For 13 carbon vacancies, the outward shift of the neighbours and maximum gap near the Fermi level were computed with PBEsol, using VASP. The results are given in the table.

| crystal | crystal structure | defect | mean outward shift of neighbours (Å) | max. gap near the Fermi level (eV) |
|---|---|---|---|---|
| CaCO3 | R-3c | C vacancy, cell of 29 atoms | −0.5 | 3.00 |
| KLaC4 | C2 | C vacancy (5-fold site), cell of 23 atoms | −0.3 | 0.61 |
| ZrSiC2 | P3m1 | C vacancy (next to 1 Si and 3 Zr), cell of 31 atoms | −0.1 | 0.51 |
| GeC | R3m | C vacancy (site 5 of 5), cell of 29 atoms | −0.1 | 0.50 |
| Si4SnC5 | Cm | C vacancy (site 3 of 5), cell of 29 atoms | 0.0 | 0.88 |
| Si5SnC6 | Cm | C vacancy (site 3 of 6), cell of 35 atoms | 0.0 | 0.74 |
| Si7SnC8 | Pm | C vacancy (site 6 of 8), cell of 31 atoms | 0.0 | 0.52 |
| SiC | P3m1 | C vacancy (site 1 of 5), cell of 39 atoms | 0.0 | 0.86 |
| TiSi5C6 | P3m1 | C vacancy (site 5 of 6), cell of 47 atoms | 0.1 | 0.70 |
| ScAlCO | P6_3mc | C vacancy, cell of 31 atoms | 0.1 | 0.82 |
| C | diamond | C vacancy, cell of 53 atoms | 0.1 | 2.00 |
| SiC2 | P3m1 | C vacancy (site 1 of 4), −1.2% biaxial strain in the (0001) plane, cell of 23 atoms | 0.2 | 0.32 |
| SiSnC2 | P3m1 | C vacancy (next to 3 Si and 1 Sn), cell of 31 atoms | 0.3 | 1.14 |

In this table there is no clear relation between the maximum gap near the Fermi level and the outward shift of the neighbours. The C vacancy in CaCO3 has the largest maximum gap near the Fermi level in the table (3.00 eV), and the C vacancy in SiC2 the smallest (0.32 eV). Of the crystals in the table, 8 contain silicon. Their mean maximum gap near the Fermi level is 0.71 eV, while the others average 1.39 eV.